This table holds the substitution energy and change in volume per atom that I calculated for 8 point defects in crystals that contain sulfur. The calculations were done with PET-OMAD-S in UPET 0.3.1.

| crystal | crystal structure | defect | substitution energy (eV) | change in volume (%) |
|---|---|---|---|---|
| CdSnS3 | R32 | Zn-doped, cell of 40 atoms | −0.064 | −1.17 |
| Ag2GeS3 | Cmc2_1 | Se-doped, cell of 48 atoms | 0.205 | 0.56 |
| Cs2GeCS | P-6m2 | Sb-doped, cell of 35 atoms | 0.302 | 3.52 |
| Cu2GeTeS2 | Imm2 | P-doped, cell of 30 atoms | 0.825 | −0.04 |
| Sn4Pb2Se3S3 | Pm | P-doped, cell of 24 atoms | 1.032 | −1.86 |
| TaAgS3 | Cmcm | P-doped, cell of 30 atoms | 1.257 | −0.10 |
| GaCuS2 | I-42d | Hg-doped, cell of 32 atoms | 1.309 | 2.62 |
| MgHgS2 | Cm | Cd-doped, cell of 32 atoms | 1.575 | 0.63 |

Within this set, the change in volume per atom does not follow the substitution energy in any recognizable manner. The mean substitution energy is 0.444 eV for the 3 crystals that contain germanium and 1.022 eV for those that do not. The largest value of substitution energy in this set, 1.575 eV, is that of Cd-doped MgHgS2. The smallest, −0.064 eV, is that of Zn-doped CdSnS3.

I treat the defects as neutral and give their energies for exchange of atoms with the pure elements.